Runs with PBE in VASP give the density, lattice parameter a and formation energy of 11 crystals of space group Pm-3m that contain nitrogen shown below. The mean atomic mass is not a calculated result. It follows from the formula.

\begin{tabular}{lrrrr}
\hline
crystal & density (g/cm³) & a (Å) & mean atomic mass (u) & formation energy (eV/atom) \\
\hline
Gd3InN & 8.55 & 4.8854 & 120.12 & -0.9609 \\
La4AsN3 & 6.41 & 5.5865 & 84.07 & -1.0593 \\
La4P3N & 5.35 & 5.9027 & 82.82 & -1.3493 \\
Cu3RhN & 8.83 & 3.8671 & 61.51 & 0.3375 \\
GaFe3N & 7.65 & 3.7927 & 50.25 & -0.1755 \\
VNi3N & 7.33 & 3.7934 & 48.21 & 0.0992 \\
YSc3N & 3.94 & 4.6456 & 47.56 & -0.5217 \\
VMn3N & 7.36 & 3.7283 & 45.95 & -0.2799 \\
Nb3AlN4 & 7.15 & 4.3793 & 45.22 & -0.8451 \\
Mg3ZnN & 3.21 & 4.2888 & 30.46 & -0.3262 \\
Mg4N & 2.15 & 4.4123 & 22.25 & -0.1929 \\
\hline
\end{tabular}

A higher formation energy mostly comes with a smaller lattice parameter a. Not every pair follows the rule. The formation energy of Cu3RhN is higher than that of VMn3N, 0.3375 eV/atom against -0.2799 eV/atom, yet its lattice parameter a, 3.8671 Å, is larger than that of VMn3N, 3.7283 Å. A further exception involves Mg4N and Mg3ZnN. Of the two, Mg4N has the higher formation energy (-0.1929 eV/atom versus -0.3262 eV/atom) and yet the larger lattice parameter a (4.4123 Å versus 4.2888 Å). Of all entries, La4P3N has the largest lattice parameter a, 5.9027 Å, and VMn3N the smallest, 3.7283 Å.